Computed band gap and mean nearest-neighbour distance of films that contain aluminium

The data cover 9 films that contain aluminium. For each one the table gives the band gap and mean nearest-neighbour distance. We calculated them with PBE, using VASP.

<table>
<tr><th>crystal</th><th>crystal structure</th><th>film</th><th>band gap (eV)</th><th>mean nearest-neighbour distance (Å)</th></tr>
<tr><td>AlNi2Sb(100)</td><td>Pmn2_1</td><td>7.7 Å</td><td>0.000</td><td>2.4581</td></tr>
<tr><td>Al2Ni5Ru3(110)</td><td>–</td><td>9 Å, Al at the surface</td><td>0.000</td><td>2.5480</td></tr>
<tr><td>TiAl2(010)</td><td>Cmmm</td><td>18.2 Å</td><td>0.000</td><td>2.7303</td></tr>
<tr><td>Al2Cu(101)</td><td>I4/mcm</td><td>3.8 Å</td><td>0.000</td><td>2.4877</td></tr>
<tr><td>Al3Ag(111)</td><td>Cu3Au type</td><td>4.7 Å</td><td>0.000</td><td>2.8758</td></tr>
<tr><td>ZnAl3FeNi3(110)</td><td>P4mm</td><td>4.1 Å</td><td>0.000</td><td>2.4664</td></tr>
<tr><td>KAlMo2O8(10-10)</td><td>P-3m1</td><td>9.7 Å</td><td>0.569</td><td>1.8234</td></tr>
<tr><td>AlB2N3(010)</td><td>Cm</td><td>6.6 Å</td><td>2.159</td><td>1.5350</td></tr>
<tr><td>Al2GaBiO6(0001)</td><td>–</td><td>9 Å, Bi at the surface</td><td>3.339</td><td>1.9153</td></tr>
</table>

Among these crystals, the mean nearest-neighbour distance of Al3Ag(111) is largest, at 2.8758 Å. The mean nearest-neighbour distance of AlB2N3(010) is smallest, at 1.5350 Å. The table shows a trend. Where the band gap is larger, the mean nearest-neighbour distance is mostly smaller. One exception is Al2GaBiO6(0001). It has a larger band gap than KAlMo2O8(10-10) (3.339 eV against 0.569 eV), but its mean nearest-neighbour distance is larger (1.9153 Å against 1.8234 Å).